# Boron vacancies and their calculated gap between filled and empty levels, maximum atomic spin moment and defect formation energy

The table summarizes the gap between filled and empty levels, maximum atomic spin moment and defect formation energy computed for 6 boron vacancies, using the PBE method as implemented in Quantum ESPRESSO.

```
crystal,crystal structure,defect,gap between filled and empty levels (eV),max. spin moment of an atom (μB),defect formation energy (eV)
GaBO3,R-3c,"B vacancy, cell of 39 atoms",0.22,0.76,10.27
RbBe2BO3F2,R32,"B vacancy, cell of 35 atoms",0.00,0.66,11.43
KBe2BO3F2,R32,"B vacancy, cell of 35 atoms",0.00,0.66,11.42
CsBe2BO3F2,R32,"B vacancy, cell of 35 atoms",0.00,0.65,11.41
BN,I-4m2,"B vacancy, −2% biaxial strain in the (001) plane, cell of 31 atoms",0.14,0.36,5.39
AlBN2,R3m,"B vacancy, cell of 27 atoms",0.40,0.28,5.67
```

As a general tendency, crystals whose gap between filled and empty levels is larger have a lower defect formation energy. An exception is provided by the B vacancy in GaBO3 and the B vacancy in BN: the B vacancy in GaBO3 has the larger gap between filled and empty levels (0.22 eV against 0.14 eV), yet its defect formation energy is higher (10.27 eV against 5.39 eV). For the 3 crystals that contain beryllium, the gap between filled and empty levels averages 0.00 eV, against 0.25 eV for all other entries. Neutral defects are considered, with energies referenced to the pure elements as the source and sink of atoms.